Calculated minimum direct gap, ionisation energy and electron affinity of films with (11-20) faces

The table covers 7 films with (11-20) faces. Its columns give the minimum direct gap, ionisation energy and electron affinity, as calculated with LDA in GPAW with local orbitals. Structure relaxation was done earlier, with PBE.

```
crystal         crystal structure   film  minimum direct gap (eV)  ionisation energy (eV)  electron affinity (eV)
AlGa2P3(11-20)               P3m1  5.8 Å                      0.6                   5.674                   5.177
GaInSb2(11-20)               P3m1  6.8 Å                      0.9                   4.984                   4.437
GaAlP2(11-20)                P3m1  5.8 Å                      1.2                   5.832                   4.681
PbSnS2(11-20)                R-3m  4.2 Å                      1.5                   4.842                   3.458
In2SbAs(11-20)               P3m1  4.5 Å                      1.6                   5.210                   3.658
CdHgSeS(11-20)                R3m  4.3 Å                      1.6                   5.883                   4.303
MgTe(11-20)              wurtzite  9.2 Å                      2.5                   6.160                   3.662
```

- Of the crystals in the table, MgTe(11-20) has the largest minimum direct gap, at 2.5 eV. AlGa2P3(11-20) has the smallest, at 0.6 eV.
- Most crystals with a larger electron affinity show a smaller minimum direct gap.
- MgTe(11-20) goes against this tendency when set beside PbSnS2(11-20). Its electron affinity is larger (3.662 eV against 3.458 eV). Its minimum direct gap is larger (2.5 eV against 1.5 eV).